Calculations with PBE+D3(BJ) in VASP 6.6.1 gave the mean nearest-neighbour distance and density of the 15 crystals of two elements listed here. The mean atomic mass was not a calculated result. It followed directly from the chemical formula.

| crystal | mean atomic mass (u) | mean nearest-neighbour distance (Å) | density (g/cm³) |
|---|---|---|---|
| SO2 (Pmc2_1) | 21.4 | 1.53 | 2.490 |
| SnC3 (P-6m2) | 38.7 | 1.87 | 4.103 |
| AuO2 (I4_1/amd) | 76.3 | 2.02 | 9.083 |
| WS3 (P4/nmm) | 70.0 | 2.22 | 4.101 |
| SiSe2 (I-42d) | 62.0 | 2.30 | 4.127 |
| Se5S (C2) | 71.2 | 2.35 | 4.880 |
| CaSi2 (I4/mmm) | 32.1 | 2.44 | 2.417 |
| Nb3Br8 (R-3m) | 83.5 | 2.62 | 5.509 |
| NaGa4 (I4/mmm) | 60.4 | 2.68 | 5.098 |
| CuCl (CsCl type) | 49.5 | 2.72 | 5.308 |
| In2Te3 (Imm2) | 122.5 | 2.79 | 5.768 |
| Sc4Te3 (R-3m) | 80.4 | 2.88 | 5.350 |
| In3Te4 (R-3m) | 122.1 | 2.95 | 6.710 |
| Bi4Te3 (R-3m) | 174.1 | 3.10 | 8.541 |
| BaI2 (P-62m) | 130.4 | 3.53 | 5.305 |

The table showed a tendency for crystals of higher mean atomic mass to have a larger mean nearest-neighbour distance. The tendency did not hold for AuO2 and CuCl. With a higher mean atomic mass (76.3 u against 49.5 u), AuO2 nevertheless had the smaller mean nearest-neighbour distance of the two (2.02 Å against 2.72 Å). The largest mean nearest-neighbour distance was calculated for BaI2, at 3.53 Å, and the smallest mean nearest-neighbour distance for SO2, at 1.53 Å.